Band gap and ionisation energy of 6 films that contain lithium, from PBEsol calculations in GPAW 26.7.0.

```json
[
  {"crystal": "LiI(110)", "crystal structure": "–", "film": "10 Å, Li at the surface", "band gap (eV)": 3.588, "ionisation energy (eV)": 5.7},
  {"crystal": "LiAgCl2(11-20)", "crystal structure": "R-3m", "film": "5.6 Å", "band gap (eV)": 2.207, "ionisation energy (eV)": 5.3},
  {"crystal": "LiSbS2(001)", "crystal structure": "C2/c", "film": "8.2 Å", "band gap (eV)": 0.446, "ionisation energy (eV)": 4.5},
  {"crystal": "NaLi2H3(10-10)", "crystal structure": "P-3m1", "film": "7.9 Å", "band gap (eV)": 2.105, "ionisation energy (eV)": 3.5},
  {"crystal": "Li2CdSiO4(100)", "crystal structure": "C2/m", "film": "14.4 Å", "band gap (eV)": 2.040, "ionisation energy (eV)": 2.6},
  {"crystal": "Ba2Li2CS(11-20)", "crystal structure": "P-6m2", "film": "8.3 Å", "band gap (eV)": 0.193, "ionisation energy (eV)": 2.3}
]
```

- Band gap is largest for LiI(110) (3.588 eV) and smallest for Ba2Li2CS(11-20) (0.193 eV).
- Crystals with a larger band gap mostly have a higher ionisation energy.
- Against the trend, NaLi2H3(10-10) has a larger band gap than LiSbS2(001), 2.105 eV against 0.446 eV, while its ionisation energy of 3.5 eV is lower than the 4.5 eV of LiSbS2(001).